Table of density, band gap and lattice parameter a for crystals with the antifluorite structure

The density, band gap and lattice parameter a shown here for 6 crystals with the antifluorite structure come from PBEsol+D3 calculations run in SIESTA. The mean atomic mass is not a calculated result but follows from the formula.

| crystal | mean atomic mass (u) | density (g/cm³) | band gap (eV) | a (Å) |
|---|---|---|---|---|
| Rb2Te | 99.51 | 3.399 | 2.051 | 8.3556 |
| Na2Te | 57.86 | 3.129 | 2.210 | 7.1695 |
| K2Te | 68.60 | 2.637 | 2.316 | 8.0327 |
| Li2Te | 47.16 | 3.587 | 2.689 | 6.3988 |
| Li2Se | 30.95 | 3.014 | 3.017 | 5.8925 |
| Li2S | 15.31 | 1.714 | 3.267 | 5.6259 |

The order by lattice parameter a and the order by mean atomic mass are identical, without exception. Of the crystals in the table, 3 contain lithium. Their mean lattice parameter a is 5.9724 Å, while the remaining ones average 7.8526 Å.